## Results for crystals that contain titanium, volume per atom and minimum direct gap

Here are the calculated volume per atom and minimum direct gap for 10 crystals that contain titanium, obtained with r2SCAN+rVV10 in the unnamed plane-wave code. Unlike the other columns, the mean atomic mass follows directly from the formula.

| crystal | volume per atom (Å³) | mean atomic mass (u) | minimum direct gap (eV) |
|---|---|---|---|
| ZrTiCo2Bi2 (P-4m2) | 18.644 | 112 | 1.1 |
| Ba2ZrTiO6 (P4/mmm) | 13.726 | 51 | 2.4 |
| Ba2HfTiO6 (Pmm2) | 13.687 | 60 | 3.1 |
| Ba2HfTiO6 (P4mm) | 13.656 | 60 | 3.0 |
| ZrTi2Pb3O9 (P-3m1) | 12.882 | 64 | 2.6 |
| ZrTi2Pb3O9 (Cmmm) | 12.862 | 64 | 2.5 |
| CaTi2SnO6 (P4mm) | 12.330 | 35 | 2.7 |
| BaSrTi2O6 (P4mm) | 12.288 | 42 | 2.3 |
| SrTiO3 (P4mm) | 11.848 | 37 | 2.7 |
| TiFe2Si (Heusler) | 11.170 | 47 | 0.8 |

The volume per atom ranges from 11.170 Å³ for TiFe2Si to 18.644 Å³ for ZrTiCo2Bi2. Crystals with a larger volume per atom mostly have a higher mean atomic mass as well, though not without exceptions. Compare Ba2ZrTiO6 with ZrTi2Pb3O9 (Cmmm): volume per atom 13.726 Å³ against 12.862 Å³, mean atomic mass 51 u against 64 u. The volume per atom of Ba2ZrTiO6 is larger, and still its mean atomic mass is lower. The mean volume per atom is 14.528 Å³ for the 4 crystals that contain zirconium and 12.497 Å³ for the remainder.